Ionisation energy and mean nearest-neighbour distance of films that contain aluminium: calculated values

The following table presents the ionisation energy and mean nearest-neighbour distance of 16 films that contain aluminium, as calculated with PBEsol using VASP.

| crystal | crystal structure | film | ionisation energy (eV) | mean nearest-neighbour distance (Å) |
|---|---|---|---|---|
| AlGa5P6(010) | Cm | 17.3 Å | 5.4 | 2.34 |
| VAlC2(10-10) | P6_3mc | 5.7 Å | 5.2 | 1.95 |
| Al2GaInSb4(010) | Cm | 11.0 Å | 4.7 | 2.67 |
| AlBN2(11-20) | R3m | 7.1 Å | 4.9 | 1.59 |
| Al5Sb2P3(100) | I-4m2 | 4.1 Å | 5.0 | 2.37 |
| Al2GaN3(110) | – | 9 Å, Ga at the surface | 4.6 | 1.98 |
| Al3Sb2P(110) | – | 13 Å, P at the surface | 4.9 | 2.52 |
| AlIn2Sb2P(11-20) | P3m1 | 4.4 Å | 5.2 | 2.56 |
| Al5As3P2(11-20) | R3m | 7.9 Å | 5.5 | 2.39 |
| Al2O3(10-11) | R-3c | 7.9 Å | 7.3 | 1.78 |
| AlGaCu2O4(001) | Pnnm | 7.3 Å | 4.8 | 1.84 |
| AlIn2AsP2(010) | Cm | 10.3 Å | 5.2 | 2.43 |
| Sc2AlN3(001) | Immm | 13.7 Å | 3.4 | 2.09 |
| Al3Ga2As3P2(010) | Cm | 5.9 Å | 5.4 | 2.38 |
| AlIn2N3(010) | Imm2 | 10.2 Å | 5.2 | 1.97 |
| AlGa2P3(11-20) | P3m1 | 3.9 Å | 5.7 | 2.28 |

The mean nearest-neighbour distance ranges from 1.59 Å for AlBN2(11-20) to 2.67 Å for Al2GaInSb4(010). No evident connection between the mean nearest-neighbour distance and the ionisation energy can be discerned in these data.